This entry records the band gap, ionisation energy and electron affinity of 12 films with (010) faces. The values came from HSE06@PBE calculations run in GPAW. The calculations started from structures already relaxed with PBE.

```
crystal          crystal structure    film  band gap (eV)  ionisation energy (eV)  electron affinity (eV)
SnSiO4(010)                   Cmmm   9.8 Å            2.9                   8.333                    5.45
ZnCdO2(010)                 Pmc2_1   6.1 Å            2.3                   7.207                    4.95
Al3GaAs3P(010)                  Cm   6.0 Å            1.0                   5.769                    4.77
Ga2InN3(010)                    Cm  10.0 Å            1.7                   6.011                    4.31
Ga2Se3(010)                     Cc   6.0 Å            2.3                   6.212                    3.87
Ge2SnTe2Se(010)                 Cm   8.5 Å            1.2                   4.951                    3.75
AlGa4As5(010)                   Cm   4.1 Å            2.3                   5.705                    3.41
SiGeO4(010)               P2_12_12   4.7 Å            5.6                   9.045                    3.40
ZrO2(010)                   Pca2_1   5.1 Å            5.0                   8.392                    3.37
HfO2(010)                   Pca2_1  15.2 Å            5.3                   8.246                    2.96
GaAl3N4(010)                    Cm   7.9 Å            3.6                   6.574                    2.95
AlBN2(010)                      Cm   5.3 Å            3.1                   5.890                    2.76
```

The table showed a tendency for the band gap to be larger in crystals whose ionisation energy was higher. ZnCdO2(010) and AlBN2(010) were one exception. Although ZnCdO2(010) had the higher ionisation energy (7.207 eV, against 5.890 eV for AlBN2(010)), its band gap of 2.3 eV was smaller than the 3.1 eV of AlBN2(010). The band gap ranged from 1.0 eV for Al3GaAs3P(010) up to 5.6 eV for SiGeO4(010).